Calculated effective hole mass, density and mean nearest-neighbour distance of crystals that contain yttrium

We calculated the effective hole mass, density and mean nearest-neighbour distance of 13 crystals that contain yttrium. The calculations used LDA and were run in SIESTA. The calculations do not give the mean atomic mass. It is derived from the formula of each crystal.

| crystal | hole mass (mₑ) | density (g/cm³) | mean nearest-neighbour distance (Å) | mean atomic mass (u) |
|---|---|---|---|---|
| YBi3Cl12 (Im-3m) | 0.230 | 3.2 | 2.630 | 71 |
| KYSe2 (R-3m) | 0.394 | 4.4 | 2.930 | 71 |
| YSc2GaN4 (C2/m) | 0.434 | 5.5 | 2.202 | 38 |
| YAlN2 (R-3m) | 0.451 | 5.4 | 2.188 | 36 |
| YScAl2N4 (C2/m) | 0.476 | 4.9 | 2.095 | 30 |
| Y3Al2InN6 (P3m1) | 0.505 | 4.9 | 2.056 | 43 |
| KYS2 (R-3m) | 0.506 | 3.3 | 2.813 | 48 |
| YGaN2 (Cm) | 0.660 | 5.6 | 2.026 | 47 |
| Y3Sc2Al3N8 (Cm) | 0.704 | 4.8 | 2.010 | 34 |
| YGa5N6 (P-3m1) | 0.971 | 7.1 | 2.147 | 43 |
| LiYNCl (R3m) | 1.562 | 3.9 | 2.361 | 36 |
| YTaO4 (P2/c) | 1.797 | 7.9 | 1.962 | 56 |
| YNbO4 (P2_1/c) | 4.180 | 5.4 | 1.996 | 41 |

The mean nearest-neighbour distance and the effective hole mass tend to move in opposite directions. A larger mean nearest-neighbour distance usually comes with a smaller effective hole mass. LiYNCl and Y3Al2InN6 break the tendency. With 2.361 Å, LiYNCl has a larger mean nearest-neighbour distance than Y3Al2InN6, which has 2.056 Å. Yet the effective hole mass of LiYNCl, 1.562 mₑ, is larger than that of Y3Al2InN6, 0.505 mₑ. The mean nearest-neighbour distance of YGaN2 is 2.026 Å, close to the 1.996 Å of YNbO4. The effective hole mass, however, is 0.660 mₑ for YGaN2 and 4.180 mₑ for YNbO4. YNbO4 has the largest effective hole mass in the table, 4.180 mₑ. YBi3Cl12 has the smallest, 0.230 mₑ.